## Computed lattice parameter a, formation energy and lattice parameter b in crystals of space group Imma that contain fluorine

The lattice parameter a, formation energy and lattice parameter b shown below were computed for 11 crystals of space group Imma that contain fluorine using PBE+U in VASP. Note that the mean atomic mass is determined by the composition, not by the calculations.

```
crystal    a (Å)  formation energy (eV/atom)  b (Å)  mean atomic mass (u)
VMnTl2F7   7.957                       -2.76  11.06                 58.88
RbCrHgF6   7.597                       -2.65   7.60                 50.23
VCoCu2F7   7.573                       -2.16  10.67                 33.63
CrFeAg2F7  7.467                       -2.27  10.71                 41.51
NaLiFe2F7  7.432                       -2.80  10.74                 24.96
Na2MnNiF7  7.401                       -2.77  10.46                 26.60
RbMgVF6    7.299                       -3.45   7.52                 30.52
KCoNiF6    7.220                       -2.48   7.33                 30.08
NaAlFeF6   6.938                       -3.22   7.19                 24.42
CsNi2F5    6.654                       -2.41   7.52                 43.16
RbCo2F5    6.318                       -2.48   7.53                 37.29
```

In most cases, a crystal with a larger lattice parameter b than another also has a larger lattice parameter a. Not every pair follows this pattern. Although NaLiFe2F7 has a larger lattice parameter b than RbCrHgF6, 10.74 Å versus 7.60 Å, its lattice parameter a of 7.432 Å is smaller than that of RbCrHgF6, which is 7.597 Å. Of all entries, VMnTl2F7 shows the largest lattice parameter b and NaAlFeF6 the smallest.